The density of states near the Fermi level, mean nearest-neighbour distance and work function below were calculated for 14 single layers with r2SCAN, using GPAW.

```
crystal      DOS within 0.2 eV of the Fermi level (states/eV per atom)  mean nearest-neighbour distance (Å)  work function (eV)
HfTeS                                                             0.08                               2.6761               5.024
Nb2PdS6                                                           0.13                               2.4050               5.758
SiSn2Te4Se2                                                       0.21                               2.6983               5.276
ZrReS4                                                            0.22                               2.4232               6.026
ZrSn2Te4Se2                                                       0.26                               2.8120               5.444
Sc4CCl4O                                                          0.31                               2.3922               4.315
Ga2Te2Se                                                          0.35                               2.7147               5.319
NbSn3S8                                                           0.35                               2.5281               5.919
PtWSe2S2                                                          0.47                               2.4551               5.218
ReTe2                                                             0.58                               2.6858               4.030
V2PTe2                                                            0.62                               2.5078               4.638
TaTeSe                                                            0.84                               2.6628               5.181
CuI2                                                              0.84                               2.5596               6.009
TaTe2                                                             0.88                               2.8006               5.028
```

The work function is largest for ZrReS4, at 6.026 eV, and smallest for ReTe2, at 4.030 eV. Here work function says little about density of states near the Fermi level.